Calculations with PBE in FLEUR MaX-R8.1 provided the band gaps of the 12 crystals of space group I-4m2 that contain arsenic in the table. The mean atomic mass is not a calculated result but follows directly from the chemical formula.

```json
[
  {"crystal": "Al3As2P", "band gap (eV)": 1.493, "mean atomic mass (u)": 44},
  {"crystal": "RbMg2AsS", "band gap (eV)": 0.853, "mean atomic mass (u)": 48},
  {"crystal": "Al2GaAs2P", "band gap (eV)": 1.307, "mean atomic mass (u)": 51},
  {"crystal": "Ga3As2P", "band gap (eV)": 0.587, "mean atomic mass (u)": 65},
  {"crystal": "AlGa2As3", "band gap (eV)": 0.630, "mean atomic mass (u)": 65},
  {"crystal": "Al2GaSbAs2", "band gap (eV)": 0.747, "mean atomic mass (u)": 66},
  {"crystal": "AlIn2As2P", "band gap (eV)": 0.444, "mean atomic mass (u)": 73},
  {"crystal": "GaIn2As2P", "band gap (eV)": 0.000, "mean atomic mass (u)": 80},
  {"crystal": "BaNiCuAs2", "band gap (eV)": 0.000, "mean atomic mass (u)": 82},
  {"crystal": "RbCd2AsS", "band gap (eV)": 0.000, "mean atomic mass (u)": 83},
  {"crystal": "In3As2P", "band gap (eV)": 0.000, "mean atomic mass (u)": 88},
  {"crystal": "BaMnIrAs2", "band gap (eV)": 0.000, "mean atomic mass (u)": 107}
]
```

The series Al3As2P 1.493 eV, Ga3As2P 0.587 eV, In3As2P 0.000 eV differs only in one element, taken from successive periods of the same group. The band gap decreases throughout. In general, the mean atomic mass is lower where the band gap is larger. Although the band gap of Al2GaSbAs2 (0.747 eV) is larger than that of Ga3As2P (0.587 eV), the mean atomic mass of Al2GaSbAs2 (66 u) is higher than that of Ga3As2P (65 u). Grouping the table by whether the crystals contain aluminium gives a mean band gap of 0.924 eV for those 5 crystals and 0.206 eV for the others.